### Calculated mean nearest-neighbour distance and density for crystals of three elements

This table gives computed mean nearest-neighbour distance and density for 11 crystals of three elements. The calculations used PET-OMAD-S as implemented in UPET. The calculations do not produce the mean atomic mass. We obtain it from the formula of each crystal.

```
crystal            mean nearest-neighbour distance (Å)  density (g/cm³)  mean atomic mass (u)
Pt6SbAs (I4mm)                                    2.70            17.67                   171
TaNbW2 (P2/m)                                     2.77            16.12                   160
Hg2TeS (P4/mmm)                                   2.87             9.73                   140
CuAuSn2 (P312)                                    2.66            10.11                   124
SiGe2Sn5 (R3m)                                    2.65             5.37                    96
Al5Sb4As (P4/mmm)                                 2.97             5.53                    70
Nb2WC3 (P-3m1)                                    2.20            10.43                    68
K2Sb4S7 (C2/c)                                    2.57             3.81                    61
AlGaCu6 (Pmm2)                                    2.56             8.28                    60
Ga3AlN4 (P-4m2)                                   1.93             5.44                    37
KNbO3 (Amm2)                                      2.08             4.65                    36
```

- A larger mean nearest-neighbour distance usually goes with a higher mean atomic mass in this set.
- Al5Sb4As and Pt6SbAs run against this trend. Al5Sb4As has the larger mean nearest-neighbour distance (2.97 Å against 2.70 Å). Yet its mean atomic mass is lower (70 u against 171 u).
- Among these crystals, the mean nearest-neighbour distance is largest for Al5Sb4As (2.97 Å). It is smallest for Ga3AlN4 (1.93 Å).